Table of lattice parameter a and formation energy for crystals of space group R3m that contain selenium

This page collects lattice parameter a and formation energy for 16 crystals of space group R3m that contain selenium. All values come from SevenNet-0+D3(BJ) calculations in SevenNet 0.13.0.

```
crystal      a (Å)  formation energy (eV/atom)
Sb3AsTe3Se3  4.071                     -0.1696
Bi2Sb2Te5Se  4.270                     -0.2345
BiSbTe2Se    4.241                     -0.2350
Sb2TeSe2     4.096                     -0.2652
GaSbTeSe2    3.930                     -0.3059
AlHgAsSe     4.110                     -0.3192
Ga2TeSe      3.921                     -0.4247
In4TeSeS2    4.002                     -0.4662
MnCdSe2      4.245                     -0.4803
AlCdAsSe     4.071                     -0.4970
ScSb3Te4Se2  4.090                     -0.5131
In2SeS       3.948                     -0.5427
Ga4TeSeS2    3.741                     -0.5443
ZnAlAsSe     4.001                     -0.5452
Al4TeSeS2    3.694                     -0.6361
MoSeS        3.227                     -0.8833
```

In most cases, a larger lattice parameter a goes together with a higher formation energy. The tendency does not hold for ScSb3Te4Se2 and GaSbTeSe2. With 4.090 Å against 3.930 Å, ScSb3Te4Se2 has the larger lattice parameter a, yet its formation energy (-0.5131 eV/atom) is lower than that of GaSbTeSe2 (-0.3059 eV/atom). We see the same break for MnCdSe2 compared with Sb3AsTe3Se3. The lattice parameter a of MnCdSe2 is larger, at 4.245 Å against 4.071 Å for Sb3AsTe3Se3, while its formation energy is lower, at -0.4803 eV/atom against -0.1696 eV/atom. The lattice parameter a of Sb3AsTe3Se3 (4.071 Å) is close to that of ScSb3Te4Se2 (4.090 Å), while their formation energies differ clearly: -0.1696 eV/atom against -0.5131 eV/atom. The table places Sb3AsTe3Se3 at one end of the formation energy range, with -0.1696 eV/atom, and MoSeS at the other, with -0.8833 eV/atom. A mean formation energy of -0.6145 eV/atom holds for the 5 crystals that contain sulfur, against -0.3627 eV/atom for the remaining ones.